This table holds calculated effective hole mass and band gap for 9 crystals of space group I-4m2. The method was PBEsol, and the program was Quantum ESPRESSO 7.5. The mean atomic mass was not computed in these runs. It is set by the composition.

```
crystal    hole mass (mₑ)  mean atomic mass (u)  band gap (eV)
B3SbP2               0.26                 36.02          0.383
AlGa2Sb2P            0.11                 73.49          0.452
Al5Sb2P3             0.26                 47.14          0.807
Al2Ga3As5            0.14                 63.77          0.914
B3AsP2               0.26                 28.22          0.966
Si2SnC3              0.44                 35.15          1.042
MgScSe2I             1.17                 70.82          1.704
Zn4CdS5              0.35                 53.42          1.710
Mg4CdS5              0.73                 36.99          2.579
```

The effective hole mass spans from 0.11 mₑ for AlGa2Sb2P to 1.17 mₑ for MgScSe2I. A larger effective hole mass usually goes with a larger band gap in this table. The trend fails for B3SbP2 against Al2Ga3As5. Effective hole mass: 0.26 mₑ and 0.14 mₑ. Band gap: 0.383 eV and 0.914 eV. The band gap of B3SbP2 is smaller despite the larger effective hole mass. Mean effective hole mass: 0.17 mₑ for the 3 crystals that contain aluminium, 0.54 mₑ for the others.